**Density and formation energy of crystals that contain titanium, calculated**

The table gives density and formation energy of 20 crystals that contain titanium. These are calculated values, obtained with PBE in CP2K.

| crystal | structure | density (g/cm³) | formation energy (eV/atom) |
|---|---|---|---|
| Ti2SiGeN4O2 | P1 | 3.1 | -1.43 |
| TiSi | rock salt | 3.8 | -0.46 |
| ZrHfTi2O8 | I-4m2 | 5.5 | -3.19 |
| TiSnN2 | R-3m | 6.3 | -0.43 |
| BaSrTiPbO6 | Pmm2 | 6.4 | -2.36 |
| HfTi2Pb3O9 | P4mm | 8.2 | -2.40 |
| Ca2TiSbO6 | P4/mmm | 4.3 | -2.34 |
| Ti2V2PdSi3 | Pm | 5.5 | -0.46 |
| Sr2TiPbO6 | I4/m | 6.4 | -2.39 |
| TiAl2Ru | F-43m | 5.8 | -0.56 |
| Ti2NbO6 | C222 | 2.4 | -2.76 |
| Hf2TiPb3O9 | P4/mmm | 9.4 | -2.50 |
| Ti3Pt3Si2Ge | P-62m | 10.2 | -0.88 |
| Ti2CN | Cm | 5.1 | -1.39 |
| Zr2TiPb3O9 | Pm | 7.6 | -2.39 |
| TiSi | I-4m2 | 3.9 | -0.30 |
| TiO2 | Fd-3m | 1.8 | -2.98 |
| TiVO3 | R3c | 4.7 | -2.65 |
| HfTiSiGe | Pmm2 | 8.0 | -0.45 |
| TiRu2WO8 | P2/m | 7.1 | -1.73 |

The density ranges from 1.8 g/cm³ for TiO2 to 10.2 g/cm³ for Ti3Pt3Si2Ge. Knowing the density of a crystal in this table does not help predict its formation energy. Mean density: 7.8 g/cm³ for the 4 crystals that contain hafnium, 5.3 g/cm³ for the rest. TiSnN2 and Sr2TiPbO6 have nearly the same density (6.3 g/cm³ and 6.4 g/cm³). Their formation energy differs clearly: -0.43 eV/atom against -2.39 eV/atom.